### Table of change in volume per atom, distance to the site's neighbours and maximum atomic spin moment for point defects in crystals that contain oxygen

Calculated change in volume per atom, distance to the site's neighbours and maximum atomic spin moment for 8 point defects in crystals that contain oxygen. Method: PBE. Code: VASP.

| crystal | crystal structure | defect | change in volume (%) | mean distance to neighbours (Å) | max. spin moment of an atom (μB) |
|---|---|---|---|---|---|
| SnO2 | Cmmm | 6.25% P, −2.4% biaxial strain in the (110) plane | 5.0 | 2.404 | 0.39 |
| ZnSnO3 | R32 | 12.5% Ag | 1.6 | 2.222 | 0.40 |
| YMn2O4 | C2/c | 12.5% Fe | −0.6 | 2.022 | 4.39 |
| AlGaO3 | R3c | Ti-doped, cell of 40 atoms | 0.7 | 2.051 | 0.79 |
| WMoO6 | P4mm | 4.17% N | 0.2 | 1.803 | 0.39 |
| Zr3HfO8 | Immm | V-doped, cell of 24 atoms | −2.8 | 2.008 | 0.99 |
| SnSiO4 | Cmmm | 6.25% N, +3% biaxial strain in the (010) plane | 0.4 | 2.079 | 0.58 |
| CeO2 | fluorite | Nd-doped, cell of 24 atoms | −0.1 | 2.370 | 2.25 |

Where the change in volume per atom is larger, the maximum atomic spin moment is mostly smaller. Ti-doped AlGaO3 and WMoO6 with 4.17% N go against this. Change in volume per atom: 0.7 % for Ti-doped AlGaO3, 0.2 % for WMoO6 with 4.17% N. Maximum atomic spin moment: 0.79 μB for Ti-doped AlGaO3, 0.39 μB for WMoO6 with 4.17% N. So Ti-doped AlGaO3 has the larger change in volume per atom but the larger maximum atomic spin moment. The 3 crystals that contain tin average 2.3 % in change in volume per atom. The others average −0.5 %. For change in volume per atom, SnO2 with 6.25% P is at the top with 5.0 % and V-doped Zr3HfO8 at the bottom with −2.8 %.